# Table of mean nearest-neighbour distance and work function for films with (001) faces

So far I have finished 9 films with (001) faces. The table shows their mean nearest-neighbour distance and work function, all calculated with PBEsol in VASP 6.6.1.

| crystal | crystal structure | film | mean nearest-neighbour distance (Å) | work function (eV) |
|---|---|---|---|---|
| Cd2PbTe3(001) | – | 10 Å, Cd at the surface | 3.0654 | 5.255 |
| NaLiAgSn2(001) | – | 10 Å, Na at the surface | 2.7938 | 3.255 |
| AlAu2(001) | I4/mmm | 17.5 Å | 2.7156 | 4.955 |
| TaSi2(001) | I4/mmm | 4.1 Å | 2.5082 | 4.432 |
| WP(001) | Pnma | 12.5 Å | 2.4444 | 4.879 |
| PtSi(001) | Pnma | 5.9 Å | 2.4054 | 4.735 |
| MgFeNiO3(001) | – | 13 Å, Ni at the surface | 2.0840 | 4.613 |
| TiNbN2(001) | I4_1/amd | 6.4 Å | 2.0686 | 2.939 |
| IrO2(001) | rutile | 9.5 Å | 1.9274 | 5.057 |

I see no clear relation between work function and mean nearest-neighbour distance in this table. Cd2PbTe3(001) comes out with the largest mean nearest-neighbour distance in the table, 3.0654 Å, while the smallest mean nearest-neighbour distance, 1.9274 Å, belongs to IrO2(001).